# Table of effective electron mass, effective hole mass and minimum direct gap for crystals of three elements

Below are effective electron mass, effective hole mass and minimum direct gap for 6 crystals of three elements. They come from calculations with PW91, carried out in FLEUR. The structures used here come from earlier relaxations with r2SCAN. The mean atomic mass is not a calculated result. It follows directly from the formula.

```
crystal         structure  mean atomic mass (u)  electron mass (mₑ)  hole mass (mₑ)  minimum direct gap (eV)
BaClF              P4/nmm                  63.9               0.571            1.56                     5.44
SrClF              P4/nmm                  47.4               0.570            1.56                     5.93
GeClF              P4/nmm                  42.4               0.499            0.82                     2.83
RbNbN2               R-3m                  51.6               0.480            0.32                     1.29
CsPbBr3  cubic perovskite                 116.0               0.213            0.16                     1.67
Pb3SeS2            I4/mmm                 127.4               0.143            0.14                     0.38
```

On the whole, the effective electron mass rises with the effective hole mass: where the effective hole mass is larger, the effective electron mass is mostly larger too.